Films with (110) faces: density of states near the Fermi level, mean nearest-neighbour distance and surface energy

Calculated values of density of states near the Fermi level, mean nearest-neighbour distance and surface energy for 14 films with (110) faces follow. All runs used PBE in CP2K.

```
crystal        crystal structure    film  DOS within 0.2 eV of the Fermi level (states/eV per atom)  mean nearest-neighbour distance (Å)  surface energy (J/m²)
Ta(110)                      bcc  11.6 Å                                                        1.3                               2.8010                  2.447
Pd(110)                      fcc   9.7 Å                                                        2.4                               2.7444                  1.667
Pt(110)                      fcc   5.6 Å                                                        2.0                               2.7101                  1.961
WGe2(110)                 I4/mmm  14.0 Å                                                        0.6                               2.6221                  1.626
AlRu(110)              CsCl type  10.5 Å                                                        1.0                               2.5918                  2.267
Ru(110)                      fcc   5.3 Å                                                        1.4                               2.5829                  2.823
TiSi(110)              rock salt   7.2 Å                                                        0.9                               2.5116                  1.957
TiNbSi4(110)                F222   6.2 Å                                                        0.6                               2.4559                  2.384
NiPdSiGe(110)               Pmm2   4.6 Å                                                        0.3                               2.4518                  0.762
NiPtSi2(110)                P4mm   4.6 Å                                                        0.2                               2.3613                  0.806
ZrN(110)               rock salt   8.1 Å                                                        0.5                               2.1978                  2.645
ZrTiN2(110)               P4/mmm  11.1 Å                                                        0.4                               2.1697                  1.236
Ti2CN(110)                P4/mmm   6.4 Å                                                        0.3                               2.0933                  1.464
Ti2N(110)               I4_1/amd   7.3 Å                                                        0.9                               2.0075                  2.714
```

Density of states near the Fermi level and mean nearest-neighbour distance mostly rise together here. Ti2N(110) runs against this: its density of states near the Fermi level is higher than that of NiPdSiGe(110) (0.9 states/eV per atom against 0.3 states/eV per atom), but its mean nearest-neighbour distance is smaller (2.0075 Å against 2.4518 Å).